## Crystals of space group Cmmm compared by volume per atom and density

For 9 crystals of space group Cmmm, the table gives the volume per atom and density that PET-OMAD-S calculations in UPET 0.3.1 yield. Unlike the other columns, the mean atomic mass comes from the formula alone, not from the calculations.

```
crystal   mean atomic mass (u)  volume per atom (Å³)  density (g/cm³)
TlBiCl4                  92.53                34.413             4.46
Sc2AlGa                  46.65                18.463             4.20
AlAg                     67.43                16.446             6.81
AlSi                     27.53                15.342             2.98
HfV3                     82.83                14.928             9.21
Ti4Si3Ge                 43.54                14.457             5.00
VMo                      73.45                14.111             8.64
W3O8                     61.77                11.449             8.96
HfNb7N8                  58.81                10.615             9.20
```

The density and the volume per atom tend to move in opposite directions: a higher density usually comes with a smaller volume per atom. TlBiCl4 runs against this tendency: its density is higher than that of AlSi (4.46 g/cm³ against 2.98 g/cm³), yet its volume per atom is larger (34.413 Å³ against 15.342 Å³). TlBiCl4 takes up more volume per atom than AlSi, yet it is the denser of the two. The reason lies in the mean atomic mass, which is 92.53 u for TlBiCl4 and 27.53 u for AlSi. The smallest volume per atom belongs to HfNb7N8 (10.615 Å³), the largest volume per atom to TlBiCl4 (34.413 Å³).